For 11 crystals of the Cu3Au type, the lattice parameter a and density were calculated with PBEsol+D3 using GPAW 26.7.0, and the results are collected below.

| crystal | a (Å) | density (g/cm³) |
|---|---|---|
| Au3Pd | 4.008 | 17.98 |
| TiAl3 | 3.916 | 3.56 |
| PtMo3 | 3.892 | 13.61 |
| Al3Cu | 3.863 | 4.16 |
| TiPt3 | 3.860 | 18.28 |
| NbRu3 | 3.817 | 11.82 |
| Ni3Pt | 3.581 | 13.42 |
| Fe3Ge | 3.567 | 8.78 |
| Co3W | 3.527 | 13.65 |
| AlCo3 | 3.499 | 7.90 |
| Ni3Si | 3.445 | 8.29 |

Au3Pd has the largest lattice parameter a in the table, at 4.008 Å, and Ni3Si the smallest, at 3.445 Å. Sorting the crystals by lattice parameter a does not bring any clear order into the density. Al3Cu and TiPt3 have nearly the same lattice parameter a (3.863 Å and 3.860 Å) but clearly different densities (4.16 g/cm³ and 18.28 g/cm³).